## Films that contain aluminium: band gap and ionisation energy

Listed here are 9 films that contain aluminium with their band gap and ionisation energy, all calculated with LDA using VASP. The geometries were taken from an earlier relaxation with PBEsol.

| crystal | crystal structure | film | band gap (eV) | ionisation energy (eV) |
|---|---|---|---|---|
| AlN(10-10) | wurtzite | 8.1 Å | 2.6 | 5.95 |
| Al3AsP2(11-20) | P3m1 | 5.9 Å | 0.3 | 5.66 |
| AlInBAs3(100) | Imm2 | 3.8 Å | 0.6 | 4.67 |
| NbAlO4(100) | P2_1 | 14.6 Å | 2.5 | 7.80 |
| Al4SbAs2P(010) | Cm | 4.1 Å | 1.8 | 5.75 |
| Al2AsP(11-20) | R3m | 7.9 Å | 1.2 | 5.73 |
| ScAl2InO6(010) | P2_1/c | 7.7 Å | 2.3 | 6.62 |
| ScAlN2(11-20) | P3m1 | 8.3 Å | 2.1 | 4.60 |
| AlGaPN(11-20) | P3m1 | 7.0 Å | 1.0 | 5.53 |

The band gaps and ionisation energies broadly rise together: crystals with a larger band gap mostly show a higher ionisation energy. Compare ScAlN2(11-20) with Al3AsP2(11-20): the band gap is 2.1 eV for ScAlN2(11-20) and 0.3 eV for Al3AsP2(11-20), so larger for ScAlN2(11-20), whereas the ionisation energy of ScAlN2(11-20), 4.60 eV, is lower than that of Al3AsP2(11-20), 5.66 eV. Averaged over the 4 crystals that contain arsenic, the band gap is 1.0 eV. For the others the mean is 2.1 eV.